Data on films with (010) faces: surface energy and mean nearest-neighbour distance

Listed here are 10 films with (010) faces with their surface energy and mean nearest-neighbour distance, all calculated with MACE-MPA-0+D3(BJ) using MACE.

| crystal | crystal structure | film | surface energy (J/m²) | mean nearest-neighbour distance (Å) |
|---|---|---|---|---|
| Cd4Te2SeS(010) | Cm | 6.6 Å | 0.382 | 2.617 |
| NaNO2(010) | Imm2 | 11.0 Å | 0.555 | 1.545 |
| Al4GaSb5(010) | Imm2 | 10.9 Å | 0.748 | 2.638 |
| Ta2O5(010) | Cmmm | 19.7 Å | 0.923 | 1.941 |
| Mg2Be4P3N(010) | Cm | 7.0 Å | 1.111 | 1.985 |
| Mg5ZnO6(010) | Cmmm | 12.7 Å | 1.169 | 2.107 |
| Ga3AlN4(010) | Cm | 4.7 Å | 2.163 | 1.862 |
| GaAlN2(010) | Cm | 4.7 Å | 2.330 | 1.847 |
| MgZn3O4(010) | Amm2 | 7.9 Å | 2.619 | 1.920 |
| ScAl3Ga2N6(010) | C2/m | 4.5 Å | 2.858 | 1.990 |

The highest surface energy in the table belongs to ScAl3Ga2N6(010), at 2.858 J/m², and the lowest to Cd4Te2SeS(010), at 0.382 J/m². In this table the mean nearest-neighbour distance and the surface energy show no clear relation. The mean nearest-neighbour distance of Mg2Be4P3N(010), 1.985 Å, is close to that of ScAl3Ga2N6(010), 1.990 Å. Their surface energies, however, are 1.111 J/m² and 2.858 J/m².